I calculated the band gap and formation energy of 14 crystals that contain oxygen with r2SCAN+rVV10 in the unnamed plane-wave code, and the results are in the table below. The mean atomic mass is given by the formula alone, so it is not a calculated result.

\begin{tabular}{lrrrr}
\hline
crystal & structure & band gap (eV) & formation energy (eV/atom) & mean atomic mass (u) \\
\hline
Be4S3O & P-43m & 2.9 & -1.529 & 19 \\
Mg3SeO6 & R-3 & 3.4 & -2.178 & 25 \\
Na2MoO4 & spinel & 4.9 & -2.260 & 29 \\
MgSiGe2O5 & P3m1 & 0.2 & -1.641 & 31 \\
BaCaTi2O6 & P4mm & 2.2 & -3.467 & 37 \\
SeO2 & P2\_12\_12\_1 & 3.8 & -0.733 & 37 \\
BaTiO3 & P4mm & 2.2 & -3.492 & 47 \\
In2O3 & R-3c & 1.8 & -1.894 & 56 \\
Ba2CuO3 & Immm & 0.0 & -2.246 & 64 \\
SnO & P4/nmm & 0.0 & -1.427 & 67 \\
Ba3SrO4 & Pm-3m & 2.4 & -2.848 & 70 \\
HfIn2CdO4 & P-3m1 & 0.0 & -1.820 & 73 \\
NbI2O & C2 & 1.0 & -1.672 & 91 \\
PbO & P4/nmm & 1.5 & -1.279 & 112 \\
\hline
\end{tabular}

Of all the crystals here, SeO2 has the highest formation energy (-0.733 eV/atom), while BaTiO3 has the lowest (-3.492 eV/atom). I don't see a clear connection between the band gap and the formation energy in these results.

Calculations of this kind don't show whether all of these crystals can be made, and some of them exist only on paper.